Below are mean nearest-neighbour distance and net spin moment per atom of 9 crystals of two elements. None of the values is measured. They were computed in the unnamed plane-wave code with PBEsol. The mean atomic mass column needs no calculation. The formula alone fixes it.

| crystal | mean nearest-neighbour distance (Å) | net moment per atom (μB) | mean atomic mass (u) |
|---|---|---|---|
| Fe3P (I-4) | 2.2303 | 1.30 | 50 |
| MnSe (Cmc2_1) | 2.4572 | 0.00 | 67 |
| V3Al (Pm-3n) | 2.4463 | 0.10 | 45 |
| Ni7Pt (C2/m) | 2.4661 | 0.60 | 76 |
| Ni3Pd4 (R-3m) | 2.5292 | 0.50 | 86 |
| Co3Cu5 (P-6m2) | 2.2832 | 0.60 | 62 |
| MnPt (P4/mmm) | 2.6789 | 0.00 | 125 |
| Fe5B2 (C2/c) | 2.0375 | 1.31 | 43 |
| Co3Mo (P6_3/mmc) | 2.4624 | 0.19 | 68 |

Sorting by mean atomic mass roughly sorts by mean nearest-neighbour distance too. The crystals with a higher mean atomic mass mostly show a larger mean nearest-neighbour distance. Not every pair fits. For Fe3P, the mean atomic mass is 50 u, higher than the 45 u of V3Al. Its mean nearest-neighbour distance of 2.2303 Å is smaller than the 2.4463 Å of V3Al. The largest mean nearest-neighbour distance belongs to MnPt, at 2.6789 Å. The smallest belongs to Fe5B2, at 2.0375 Å.